# Computed mean nearest-neighbour distance, formation energy and density of crystals that contain iron

This data set lists the mean nearest-neighbour distance, formation energy and density of 12 crystals that contain iron, all calculated with SevenNet-l3i5 in SevenNet.

| crystal | structure | mean nearest-neighbour distance (Å) | formation energy (eV/atom) | density (g/cm³) |
|---|---|---|---|---|
| Cr3Fe3Sn2 | Amm2 | 2.48 | 0.13 | 8.48 |
| MnGaFe2 | Heusler | 2.48 | −0.10 | 8.40 |
| FeCo | CsCl type | 2.46 | −0.04 | 8.30 |
| Fe3Co2Pd5 | C2/m | 2.60 | −0.06 | 9.91 |
| ZrFeN2Cl | F222 | 2.05 | −0.58 | 4.50 |
| FeCoSi2 | P2_1 | 2.30 | −0.59 | 6.48 |
| Fe2NiSn | F-43m | 2.60 | −0.02 | 8.88 |
| MnFe2Ni2Pd | Cm | 2.44 | −0.04 | 8.61 |
| Fe7Cu | Fm-3m | 2.57 | 0.07 | 7.90 |
| FePt5 | P-3m1 | 2.66 | 0.00 | 19.23 |
| FeCoNi2B4 | Pm | 1.96 | −0.32 | 7.12 |
| FeSi | CsCl type | 2.40 | −0.49 | 6.51 |

As a general tendency, the mean nearest-neighbour distance is larger where the formation energy is higher. Cr3Fe3Sn2 and Fe3Co2Pd5 go against this tendency. The formation energy of Cr3Fe3Sn2 (0.13 eV/atom) is higher than that of Fe3Co2Pd5 (−0.06 eV/atom), yet its mean nearest-neighbour distance (2.48 Å) is smaller than the mean nearest-neighbour distance of Fe3Co2Pd5 (2.60 Å). Cr3Fe3Sn2 has the highest formation energy in this set, 0.13 eV/atom, while FeCoSi2 has the lowest, −0.59 eV/atom.